### The mean nearest-neighbour distance and surface energy of films with (110) faces

None of the values in this table are measured. The mean nearest-neighbour distance and surface energy of these 9 films with (110) faces come from PBE calculations carried out in the unnamed plane-wave code.

| crystal | crystal structure | film | mean nearest-neighbour distance (Å) | surface energy (J/m²) |
|---|---|---|---|---|
| HgSe(110) | zinc blende | 4.4 Å | 2.614 | 0.09 |
| MgTiTlAg(110) | F-43m | 4.8 Å | 2.802 | 0.73 |
| Mg2ZnAg(110) | Heusler | 11.7 Å | 2.851 | 0.73 |
| TiAlCu2(110) | P4mm | 10.3 Å | 2.513 | 1.51 |
| FeCoPd2(110) | Pmmm | 8.8 Å | 2.542 | 1.55 |
| NiMoSi(110) | half-Heusler | 5.9 Å | 2.377 | 1.73 |
| Fe2CoPd(110) | P4/mmm | 3.9 Å | 2.410 | 1.94 |
| FeCo3B2(110) | Fmm2 | 7.3 Å | 2.032 | 2.57 |
| WMoN(110) | Imma | 7.5 Å | 2.032 | 2.62 |

Compare mean nearest-neighbour distance and surface energy and you find that the larger the mean nearest-neighbour distance, the lower the surface energy, in most but not all cases. A counterexample is Mg2ZnAg(110), which has a larger mean nearest-neighbour distance than HgSe(110) (2.851 Å against 2.614 Å) and still a surface energy that is higher (0.73 J/m² against 0.09 J/m²).